**Effective hole mass, mean nearest-neighbour distance and effective electron mass calculated for crystals that contain iodine**

The table below lists the effective hole mass, mean nearest-neighbour distance and effective electron mass of 16 crystals that contain iodine. All values were calculated with PBEsol in the unnamed code.

```
crystal       structure  hole mass (mₑ)  mean nearest-neighbour distance (Å)  electron mass (mₑ)
Cs2GePbI6         Fm-3m            0.07                                3.209                0.12
CsKPb2I6         P4/mmm            0.12                                3.379                0.15
Cs2Pb2I3Br3        Cmmm            0.15                                3.162                0.16
TlI           rock salt            0.31                                3.442                0.27
Th2PIO2            P4mm            0.34                                2.602                0.31
RbAg2I3            Cmcm            0.65                                2.965                0.25
CsRbPb2I6        Pmn2_1            0.76                                3.285                0.48
K4IBr2Cl         I4/mmm            0.83                                3.447                0.33
SrCaAsI            Pmm2            0.85                                2.912                0.27
K2Li3TlI3Br3         Cm            0.90                                2.979                0.69
K2Na3I5          I4/mmm            1.13                                3.207                0.29
Cs5RbI6           P-3m1            1.18                                3.780                0.33
Cs4GeSnICl11         Cm            1.26                                2.679                0.53
La2I2NCl          P-4m2            1.65                                2.946                0.68
ScI3O9             P6_3            3.27                                1.848                1.11
K2Ag4IBrCl4          Pm            3.28                                2.698                0.43
```

The effective electron mass and the effective hole mass mostly move in the same direction. A crystal with a larger effective electron mass usually also has a larger effective hole mass. One exception: CsRbPb2I6 has a larger effective electron mass than K2Na3I5 (0.48 mₑ against 0.29 mₑ), while the effective hole mass of CsRbPb2I6 is smaller (0.76 mₑ against 1.13 mₑ). Of the crystals in the table, 4 contain lead. Their mean effective electron mass is 0.23 mₑ, while the remaining crystals average 0.46 mₑ. Of the crystals in the table, ScI3O9 has the largest effective electron mass, at 1.11 mₑ, and Cs2GePbI6 has the smallest, at 0.12 mₑ.